**Young's modulus and Poisson's ratio across crystals of space group Fm-3m that contain silver**

This data set contains 12 crystals of space group Fm-3m that contain silver. For each, UPET with PET-OMat-S provides the calculated Young's modulus and Poisson's ratio.

\begin{tabular}{lrr}
\hline
crystal & Young's modulus (GPa) & Poisson's ratio \\
\hline
Cd7Ag & 8.42 & 0.47 \\
Cs2AlAgBr6 & 16.11 & 0.38 \\
Cs2AgSbBr6 & 20.21 & 0.35 \\
Li3Ag & 20.65 & 0.36 \\
Cs2InAgBr6 & 22.74 & 0.33 \\
AgAu7 & 30.09 & 0.46 \\
K2CoAgF6 & 38.95 & 0.37 \\
InAg6Sn & 39.12 & 0.41 \\
Al7Ag & 58.66 & 0.37 \\
AlAg7 & 69.11 & 0.37 \\
Ti6AgAu & 73.38 & 0.40 \\
AgPt7 & 153.89 & 0.39 \\
\hline
\end{tabular}

Across these crystals, the Poisson's ratio and the Young's modulus do not relate in any obvious pattern. For the 3 crystals that contain bromine, the Poisson's ratio averages 0.35, compared with 0.40 for the rest.